This table contains outward shift of the neighbours and gap between filled and empty levels of 11 sulfur vacancies, computed at the PBEsol level with VASP.

```
crystal     crystal structure                                                                               defect  mean outward shift of neighbours (Å)  gap between filled and empty levels (eV)
TiS2                    Fd-3m                                                          S vacancy, cell of 23 atoms                                  0.29                                       0.0
Sn4Se3S5                   Cm                                            S vacancy (site 2 of 4), cell of 23 atoms                                  0.07                                       0.0
SnBiSbS4                    –                                    S vacancy (next to 3 Bi), sheet, cell of 27 atoms                                 -0.06                                       0.2
PbSnS2                   Pmmm                                           S vacancy (next to 6 Pb), cell of 23 atoms                                 -0.08                                       0.0
SnSO                    P2_13                                                          S vacancy, cell of 23 atoms                                 -0.11                                       0.2
ZnS                    P6_3mc  S vacancy (site 2 of 2), +1.6% biaxial strain in the (0001) plane, cell of 31 atoms                                 -0.13                                       1.5
Zn6CdHgS8                P3m1                                            S vacancy (site 4 of 8), cell of 47 atoms                                 -0.14                                       0.9
Cd5Te2SeS2                R3m                                            S vacancy (site 1 of 2), cell of 29 atoms                                 -0.17                                       0.3
MgCdHgS3                 P3m1                                  S vacancy (next to 1 Cd and 3 Mg), cell of 23 atoms                                 -0.19                                       1.0
Cd2SeS                    R3m                                            S vacancy (site 1 of 2), cell of 31 atoms                                 -0.21                                       1.0
Zn3SeS2                   R3m                                            S vacancy (site 4 of 4), cell of 35 atoms                                 -0.23                                       1.4
```

The outward shift of the neighbours is largest for the S vacancy in TiS2 and smallest for the S vacancy in Zn3SeS2, with values of 0.29 Å and -0.23 Å respectively. In general, the outward shift of the neighbours is smaller where the gap between filled and empty levels is larger. Not all crystals follow this pattern. For the S vacancy in ZnS, the gap between filled and empty levels is 1.5 eV and thus larger than the 1.0 eV of the S vacancy in MgCdHgS3, while the outward shift of the neighbours of the S vacancy in ZnS (-0.13 Å) is larger than that of the S vacancy in MgCdHgS3 (-0.19 Å). The 4 crystals that contain cadmium have a mean outward shift of the neighbours of -0.18 Å, against -0.04 Å for the remaining crystals.